For 13 crystals that contain oxygen I calculated the formation energy and minimum direct gap with PBE, running the calculations in ABINIT. The results are in the table that follows. Unlike the other columns, the mean atomic mass follows from the formula alone.

| crystal | structure | mean atomic mass (u) | formation energy (eV/atom) | minimum direct gap (eV) |
|---|---|---|---|---|
| Li4H3BrO3 | P2_1/m | 14.43 | -1.5904 | 4.6 |
| Al3GaO6 | R-3 | 24.67 | -2.6828 | 4.6 |
| TiO2 | P6_222 | 26.62 | -3.0139 | 3.4 |
| LiNbO3 | R-3 | 29.57 | -2.5401 | 4.0 |
| NaLiNb2O6 | R3 | 31.17 | -2.5158 | 3.3 |
| Ca2ZrTiO6 | P4mm | 31.52 | -3.1255 | 3.1 |
| GeO2 | P4_12_12 | 34.88 | -1.5581 | 3.3 |
| HfTeH2O6 | R-3 | 40.41 | -1.3963 | 2.6 |
| ZrO2 | rutile | 41.07 | -3.3420 | 3.6 |
| TaVO5 | Pmc2_1 | 44.56 | -2.4924 | 1.8 |
| SnO2 | P3_221 | 50.24 | -1.2627 | 1.9 |
| HfGeO4 | Pnc2 | 52.52 | -2.4747 | 3.2 |
| NbInPb2O6 | Amm2 | 71.81 | -1.7432 | 2.8 |

Averaged over the 3 crystals that contain lithium, the minimum direct gap is 4.0 eV, compared with 3.0 eV for the remaining crystals. Crystals with a higher mean atomic mass mostly have a smaller minimum direct gap. Compare ZrO2 with Ca2ZrTiO6. Although ZrO2 has the higher mean atomic mass, 41.07 u against 31.52 u, its minimum direct gap of 3.6 eV is larger than that of Ca2ZrTiO6, 3.1 eV.